## Calculated longitudinal speed of sound and bulk modulus for crystals that contain indium

For 12 crystals that contain indium, the table gives the longitudinal speed of sound and bulk modulus as calculated with WC using SIESTA 5.4.2.

```
crystal            longitudinal speed of sound (km/s)  bulk modulus (GPa)
InN (rock salt)                                 6.026              169.64
ScInCu2O4 (P-3m1)                               5.799              138.72
Al2InF9 (P-3m1)                                 7.089              102.57
InAgS2 (R-3m)                                   4.295               81.84
Al3InP4 (P-43m)                                 6.664               79.55
In2S3 (R-3c)                                    4.767               77.87
InAgS2 (I-42d)                                  4.144               65.51
In6SbAs2P3 (P31m)                               4.236               57.82
Ga3InSb4 (P-43m)                                3.901               49.28
GaInAg2Te4 (I-4)                                3.393               47.57
GaIn3Sb4 (P-43m)                                3.641               44.99
In2BiAs (P-4m2)                                 3.282               44.66
```

In most cases, a crystal with a higher bulk modulus also has a higher longitudinal speed of sound. InN runs against this: its bulk modulus is higher than that of Al2InF9 (169.64 GPa against 102.57 GPa), yet its longitudinal speed of sound is lower (6.026 km/s against 7.089 km/s). Averaged over the 3 crystals that contain gallium, the bulk modulus is 47.28 GPa, against 90.91 GPa for the rest.